### Table of band gap and electron affinity: films that contain antimony

Listed below are band gap and electron affinity of 11 films that contain antimony. All values were calculated with PBEsol using GPAW. The structures used here had been relaxed with PBE.

```
crystal,crystal structure,film,band gap (eV),electron affinity (eV)
AlGa2SbP2(11-20),P3m1,4.1 Å,1.7,3.8
GaAlSb2(11-20),R3m,4.4 Å,1.2,3.9
InAlSb2(11-20),R3m,9.1 Å,0.8,4.0
GeSnSb2Te5(010),Cm,6.2 Å,0.7,3.8
GaInSb2(11-20),R3m,9.1 Å,0.6,4.0
GaSb(110),zinc blende,8.8 Å,0.6,3.9
In2SbAs(110),–,"9 Å, As at the surface",0.6,4.2
In5Sb3P2(110),–,"12 Å, P at the surface",0.3,4.4
CuSbSe2(010),Pnma,4.0 Å,0.3,4.3
InAuSb2(11-20),R3m,6.8 Å,0.2,4.0
AlGaSbP(11-20),R3m,6.2 Å,0.1,4.9
```

The 3 crystals that contain phosphorus have a mean electron affinity of 4.4 eV, the others one of 4.0 eV. A larger electron affinity tends to go with a smaller band gap, with some exceptions. An exception is InAlSb2(11-20). Its electron affinity, 4.0 eV, is larger than that of GaSb(110), 3.9 eV, but its band gap, 0.8 eV, is larger than the 0.6 eV of GaSb(110).